Crystals that contain zirconium: band gap, extinction coefficient at 589 nm and formation energy

The table lists the band gap, extinction coefficient at 589 nm and formation energy of 10 crystals that contain zirconium. All values were calculated with PBEsol in VASP.

| crystal | band gap (eV) | extinction coefficient at 589 nm | formation energy (eV/atom) |
|---|---|---|---|
| Zr2HfTiN2 (Amm2) | 0.0 | 2.70 | −1.396 |
| ZrN (rock salt) | 0.0 | 3.14 | −1.971 |
| Zr2TiMoN2 (Amm2) | 0.0 | 3.13 | −1.201 |
| Zr3HfO8 (I-42m) | 4.1 | 0.00 | −3.567 |
| ZrHf2N2 (R3m) | 0.0 | 3.21 | −1.632 |
| Zr2TiNbN2 (Amm2) | 0.0 | 2.97 | −1.323 |
| ZrZnCu2Se4 (I-42m) | 0.8 | 1.58 | −0.590 |
| SrCaZr2O6 (P4/mmm) | 3.3 | 0.00 | −3.295 |
| Zr2TiTaN2 (Amm2) | 0.0 | 2.89 | −1.310 |
| ZrW2O8 (C2/m) | 2.9 | 0.00 | −2.514 |

Crystals that contain oxygen: 3 entries, mean extinction coefficient at 589 nm 0.00. All others: mean extinction coefficient at 589 nm 2.80. In most cases a larger band gap goes with a lower extinction coefficient at 589 nm. This is a tendency, not a law.